Table of minimum direct gap and effective hole mass for crystals that contain gallium

The minimum direct gap and effective hole mass of 11 crystals that contain gallium are given below. These values come from calculations with r2SCAN in VASP. The crystal structures were relaxed beforehand with PBEsol. The mean atomic masses require no calculation. They are taken from the formulas.

```
crystal      structure  minimum direct gap (eV)  hole mass (mₑ)  mean atomic mass (u)
AlGa4In2Sb7       Imm2                    0.436            0.08                 99.13
GaInP2             R3m                    1.125            0.21                 61.62
Al4GaAs5           I-4                    2.233            0.24                 55.23
Ga6AsP5           C222                    1.786            0.21                 54.01
Y5GaN6           P-6m2                    1.364            0.35                 49.86
Y2Sc2GaN5          R3m                    1.528            0.64                 40.75
Zn3AlGaO6          R3m                    1.857            1.19                 35.35
Al2GaInO6           Cm                    3.520            3.23                 33.45
Al4GaP5             Cm                    2.394            0.34                 33.25
AlGaO3            R-3c                    3.756            0.84                 28.94
AlGa3B2N6           Cm                    3.324            0.67                 28.48
```

Next we compare the effective hole mass with the mean atomic mass. Crystals with a larger effective hole mass mostly have a lower mean atomic mass. Al2GaInO6 and AlGa3B2N6 run against this tendency. Although Al2GaInO6 has the larger effective hole mass (3.23 mₑ, compared with 0.67 mₑ for AlGa3B2N6), its mean atomic mass of 33.45 u is higher than the 28.48 u of AlGa3B2N6. Likewise, Y2Sc2GaN5 does not follow the tendency when set beside Al4GaP5. Its effective hole mass of 0.64 mₑ is larger than the 0.34 mₑ of Al4GaP5. Its mean atomic mass of 40.75 u is nevertheless higher than the 33.25 u of Al4GaP5. The largest effective hole mass in the table belongs to Al2GaInO6, at 3.23 mₑ. The smallest belongs to AlGa4In2Sb7, at 0.08 mₑ.

Calculations of this kind do not tell us whether all of these crystals can be made. Some of them exist only on paper.